For 8 crystals of four elements, we calculated the minimum optical phonon frequency, shear modulus and maximum zone-centre phonon frequency without LO shift with MACE-MPA-0+D3(BJ), using MACE 0.3.16. The results are collected in the table. Unlike the other columns, the mean atomic mass comes straight from the formula and not from the calculations.

```
crystal,structure,min. optical phonon at Γ (cm⁻¹),shear modulus (GPa),"max. phonon at Γ, no LO shift (cm⁻¹)",mean atomic mass (u)
Mg4SiSnO8,F-43m,167,84.8,774.83,26.57
Si2GeSnO8,P2/m,155,147.6,874.95,31.29
Sr2HfSnO6,P4/m,60,92.9,744.11,56.84
AgBiSbI,R3m,32,5.9,126.99,141.38
Al2Ag2SeS3,C2,23,13.8,434.59,55.61
Ga8Te3Se3S2,P3m1,15,18.9,296.46,77.60
Y2Sc2AlN5,C2/m,-124,123.2,621.38,36.47
Cs2TaNbO6,P4/mmm,-316,109.4,685.61,63.57
```

In most cases, the crystals whose shear modulus is higher are also those whose maximum zone-centre phonon frequency without LO shift is higher. Not every pair fits. Take Y2Sc2AlN5 (shear modulus 123.2 GPa, maximum zone-centre phonon frequency without LO shift 621.38 cm⁻¹) and Mg4SiSnO8 (shear modulus 84.8 GPa, maximum zone-centre phonon frequency without LO shift 774.83 cm⁻¹): Y2Sc2AlN5 has the higher shear modulus, yet its maximum zone-centre phonon frequency without LO shift is lower. On average, the shear modulus is 108.7 GPa for the 4 crystals that contain oxygen. For the remaining crystals it is 40.5 GPa.

Look for negative values among the phonon frequencies below. Each one marks an imaginary frequency, and this means the structure is not stable as it stands.